Elastic constant C11 and transverse speed of sound across crystals that contain oxygen

What follows is a table of 12 crystals that contain oxygen. The elastic constant C11 and transverse speed of sound in it were calculated at the MACE-MPA-0 level with MACE.

| crystal | structure | C11 (GPa) | transverse speed of sound (km/s) |
|---|---|---|---|
| Ba2LiReO6 | Fm-3m | 107.11 | 2.35 |
| CaNbAsO6 | P312 | 227.79 | 3.29 |
| Ba2TiSnO6 | Fm-3m | 255.30 | 3.78 |
| ZnSnBi2O6 | R3 | 160.88 | 1.40 |
| Ba2TaNbO6 | P4/mmm | 297.27 | 3.15 |
| Hf4Zn3SnO12 | Im-3 | 346.26 | 3.10 |
| ScAl2CNO | R-3m | 369.00 | 5.84 |
| Zr3HfO8 | R-3m | 347.66 | 3.50 |
| Mg4Bi2O | I4/mmm | 76.79 | 2.09 |
| ZnCuO2 | P4/mmm | 261.29 | 2.39 |
| BaPbSO6 | F-43m | 80.03 | 1.65 |
| Sc2Ti2O7 | Fd-3m | 367.48 | 4.85 |

There is a general tendency for the transverse speed of sound to be higher when the elastic constant C11 is higher, but it is a tendency, not a strict rule. Compare Hf4Zn3SnO12 with Ba2TiSnO6. Although Hf4Zn3SnO12 has the higher elastic constant C11, 346.26 GPa against 255.30 GPa, its transverse speed of sound of 3.10 km/s is lower than that of Ba2TiSnO6, 3.78 km/s. A further case is ZnSnBi2O6 against Mg4Bi2O. With 160.88 GPa against 76.79 GPa, ZnSnBi2O6 has the higher elastic constant C11, but its transverse speed of sound is lower: 1.40 km/s against 2.09 km/s. The highest transverse speed of sound in the table belongs to ScAl2CNO (5.84 km/s). The lowest belongs to ZnSnBi2O6 (1.40 km/s).